Calculated change in volume per atom, distance to the site's neighbours and density of states near the Fermi level for nickel-doped crystals that contain sulfur

The change in volume per atom, distance to the site's neighbours and density of states near the Fermi level tabulated here were calculated for 6 nickel-doped crystals that contain sulfur. The calculations used PBEsol and were run in the unnamed code.

```
crystal	crystal structure	defect	change in volume (%)	mean distance to neighbours (Å)	DOS within 0.4 eV of the Fermi level (states/eV per atom)
Cu3AsS4	Pmn2_1	Ni-doped, cell of 32 atoms	-0.443	2.16	0.31
MnCu2SnS4	I-42m	Ni-doped, cell of 32 atoms	-0.955	2.19	0.27
CoS	NiAs type	Ni-doped, cell of 36 atoms	0.406	2.36	0.79
Sr2CoCu2S2O2	I4/mmm	Ni-doped, cell of 36 atoms	-0.407	2.32	0.49
V5S4	I4/m	Ni-doped, cell of 27 atoms	0.053	2.45	0.59
CuPtAsS2	Cmc2_1	Ni-doped, cell of 30 atoms	-1.405	2.35	0.29
```

Taken as a whole, the table suggests that a larger distance to the site's neighbours usually accompanies a higher density of states near the Fermi level. An exception is Ni-doped Cu3AsS4 compared with Ni-doped MnCu2SnS4: although the density of states near the Fermi level of Ni-doped Cu3AsS4 is higher (0.31 states/eV per atom against 0.27 states/eV per atom), its distance to the site's neighbours is smaller (2.16 Å against 2.19 Å).